Values of mean nearest-neighbour distance, longitudinal speed of sound, Debye temperature and Young's modulus obtained for crystals that contain oxygen

The table below lists the mean nearest-neighbour distance, longitudinal speed of sound, Debye temperature and Young's modulus of 12 crystals that contain oxygen, as calculated with PBE in SIESTA 5.4.2.

| crystal | structure | mean nearest-neighbour distance (Å) | longitudinal speed of sound (km/s) | elastic Debye temperature (K) | Young's modulus (GPa) |
|---|---|---|---|---|---|
| TcO3 | ReO3 type | 1.887 | 9.056 | 711 | 297.73 |
| ZrO2 | fluorite | 2.221 | 7.996 | 632 | 286.28 |
| LiCoO2 | R-3m | 1.981 | 7.327 | 694 | 221.29 |
| WMoCO | P3m1 | 2.022 | 5.779 | 392 | 206.12 |
| Sc2AlInO6 | R3 | 2.004 | 7.602 | 592 | 199.64 |
| GeSn3O8 | Cmmm | 2.018 | 6.409 | 494 | 192.06 |
| MgHfO3 | R32 | 2.072 | 5.878 | 464 | 183.95 |
| Li2TaNbO6 | R3 | 1.962 | 5.994 | 521 | 178.13 |
| ZnCdO2 | R-3m | 2.227 | 5.707 | 426 | 166.27 |
| MgZnO2 | Cm | 1.997 | 6.606 | 459 | 110.91 |
| Na4SeSO8 | F222 | 1.833 | 5.049 | 385 | 56.33 |
| K2O | antifluorite | 2.789 | 4.810 | 303 | 39.94 |

On the whole, where the Young's modulus was higher, the Debye temperature was higher too. Compared with Li2TaNbO6, WMoCO had a higher Young's modulus, 206.12 GPa against 178.13 GPa, and yet a lower Debye temperature, 392 K against 521 K, contrary to the tendency. The Young's modulus ranged from 39.94 GPa for K2O to 297.73 GPa for TcO3.